Crystals that contain sulfur, computed mean nearest-neighbour distance and band gap

The table below lists the mean nearest-neighbour distance and band gap of 9 crystals that contain sulfur, calculated with PBEsol in Quantum ESPRESSO. The mean atomic mass is not a product of the calculations. It is fixed by the chemical formula.

| crystal | mean nearest-neighbour distance (Å) | band gap (eV) | mean atomic mass (u) |
|---|---|---|---|
| Zn6Cd2SeS7 (P3m1) | 2.3509 | 1.3 | 57.5 |
| ScBiSO2 (I4mm) | 2.3210 | 1.7 | 63.6 |
| ZnCd5S6 (R3) | 2.4393 | 1.2 | 68.3 |
| Zn2TeS (P4/mmm) | 2.6931 | 0.0 | 72.6 |
| Cd6SeS5 (P-3m1) | 2.7101 | 0.0 | 76.1 |
| Cd3Hg2S5 (I-4m2) | 2.5326 | 0.2 | 89.9 |
| Cd6Te5S (P-4m2) | 2.7511 | 0.5 | 112.0 |
| CdHgTeS (P4/mmm) | 2.8592 | 0.0 | 118.2 |
| Hf5Se3S (Cm) | 2.6727 | 0.0 | 129.0 |

The band gap and the mean nearest-neighbour distance tend to move in opposite directions: where the band gap is larger, the mean nearest-neighbour distance is mostly smaller. Comparing Cd6Te5S with Hf5Se3S gives a counterexample. The band gap is larger for Cd6Te5S (0.5 eV against 0.0 eV), while the mean nearest-neighbour distance is larger (2.7511 Å against 2.6727 Å).

As a rule, PBEsol underestimates band gaps in comparison with measurement. Not all of the crystals considered need be obtainable in practice. Calculations of this kind do not decide the matter, and some exist only on paper.